**Calculated minimum direct gap and electron affinity for films with (010) faces that contain oxygen**

This table gathers calculated minimum direct gap and electron affinity for 15 films with (010) faces that contain oxygen. The calculations were done in GPAW with HSE06@PBE. The calculations start from structures that had already been relaxed with PBE.

| crystal | crystal structure | film | minimum direct gap (eV) | electron affinity (eV) |
|---|---|---|---|---|
| Ba2LaTaO6(010) | C2/m | 9.2 Å | 3.63 | 2.6 |
| Li2PdO2(010) | Immm | 5.7 Å | 3.29 | 2.6 |
| MgSn2O3(010) | P2_1/m | 8.0 Å | 2.50 | 2.9 |
| NaNO2(010) | Imm2 | 5.5 Å | 4.54 | 3.1 |
| Ca2PbO4(010) | Pbam | 5.0 Å | 3.09 | 3.2 |
| MgHf2O5(010) | Cmcm | 10.4 Å | 5.20 | 3.2 |
| MgZn2O3(010) | Imm2 | 4.9 Å | 3.86 | 3.8 |
| SiO2(010) | Pna2_1 | 14.3 Å | 5.65 | 3.8 |
| NbBiO4(010) | P2/c | 5.7 Å | 4.30 | 3.9 |
| Si3GeO8(010) | Cmmm | 9.1 Å | 4.08 | 4.9 |
| Ga2SiGeO7(010) | Cm | 12.2 Å | 3.70 | 5.0 |
| SiGeO4(010) | Cmmm | 9.3 Å | 3.63 | 5.3 |
| ZnCdO2(010) | Pmc2_1 | 18.2 Å | 1.47 | 5.4 |
| ZrGeO4(010) | Cmmm | 13.5 Å | 3.01 | 5.7 |
| HfGeO4(010) | Cmmm | 10.0 Å | 2.59 | 5.7 |

- For these crystals, the electron affinity and the minimum direct gap seem to vary independently of each other.
- SiGeO4(010) (5.3 eV) and ZnCdO2(010) (5.4 eV) match closely in electron affinity. In minimum direct gap they are clearly apart, with 3.63 eV and 1.47 eV.
- Taking only the 5 crystals that contain germanium, we get a mean electron affinity of 5.3 eV. The other crystals give 3.5 eV.